The following table summarizes the effective electron mass and heat capacity at 300 K calculated for 18 crystals that contain potassium, where every calculation used PBEsol in VASP.

| crystal | structure | electron mass (mₑ) | isobaric heat capacity at 300 K (J/(K·mol of atoms)) |
|---|---|---|---|
| K8Se3S | Pm-3m | 0.32 | 25.1 |
| KLiS | P4/nmm | 0.34 | 23.3 |
| K3NaMg4Sb4 | I4mm | 0.15 | 24.5 |
| K7NaSe4 | P-43m | 0.31 | 25.2 |
| K2BrCl | P4/mmm | 0.40 | 25.9 |
| KInSe2 | I4/mcm | 0.21 | 24.9 |
| K4ZnAs2 | R-3m | 0.23 | 24.9 |
| KCl | rock salt | 0.44 | 25.6 |
| KInTe2 | I4/mcm | 0.26 | 25.2 |
| K2Li2SeS | Imma | 0.30 | 23.6 |
| KSnAs | P6_3mc | 0.11 | 24.6 |
| K4ICl3 | Pm-3m | 0.41 | 26.4 |
| K2PdCl4 | P4/mmm | 0.99 | 25.0 |
| K4H3Cl | Pm-3m | 0.52 | 22.2 |
| K2S | antifluorite | 0.35 | 24.9 |
| K4Li4TeS3 | I4mm | 0.31 | 23.7 |
| KO | P6_3/mmc | 1.00 | 22.8 |
| K8SeS3 | Pm-3m | 0.34 | 25.0 |

In this set of crystals, knowing the heat capacity at 300 K gives little indication of the effective electron mass. For the 3 crystals that contain lithium, the mean heat capacity at 300 K amounts to 23.5 J/(K·mol of atoms), whereas the other crystals have a mean of 24.8 J/(K·mol of atoms). Although KInSe2 and K2PdCl4 have nearly the same heat capacity at 300 K (24.9 J/(K·mol of atoms) and 25.0 J/(K·mol of atoms)), their effective electron masses differ clearly, at 0.21 mₑ and 0.99 mₑ.